Table of net spin moment per atom, degree of spin polarisation near the Fermi level and density of states near the Fermi level for crystals of space group P2/m

Below are 8 crystals of space group P2/m with their net spin moment per atom, degree of spin polarisation near the Fermi level and density of states near the Fermi level. Every value comes from an LDA calculation in VASP 6.6.1. All calculations start from structures that had been relaxed with PBEsol.

| crystal | net moment per atom (μB) | degree of spin polarisation (%) | DOS within 0.2 eV of the Fermi level (states/eV per atom) |
|---|---|---|---|
| MnCrB8 | 0.0 | 26.02 | 0.3 |
| MnFeB8 | 0.0 | 5.95 | 0.2 |
| MnWB8 | 0.0 | 22.18 | 0.2 |
| MnMoB8 | 0.1 | 23.12 | 0.2 |
| MnFeCoNi | 0.9 | 32.64 | 1.5 |
| FeCoNiPt | 1.3 | 49.04 | 1.0 |
| FeCoNiPd | 1.3 | 66.57 | 1.0 |
| MnFe5 | 1.8 | 37.61 | 1.2 |

The degree of spin polarisation near the Fermi level and the net spin moment per atom tend to rise together: a higher degree of spin polarisation near the Fermi level usually comes with a larger net spin moment per atom. FeCoNiPd and MnFe5 go against the tendency. With 66.57 % against 37.61 %, the degree of spin polarisation near the Fermi level of FeCoNiPd is higher, while its net spin moment per atom, 1.3 μB, is smaller than that of MnFe5, 1.8 μB. Along MnCrB8 0.0 μB, MnMoB8 0.1 μB, MnWB8 0.0 μB, where a single element moves down its group, the net spin moment per atom follows no monotonic course. A mean net spin moment per atom of 0.0 μB holds for the 4 crystals that contain boron, against 1.3 μB for the rest.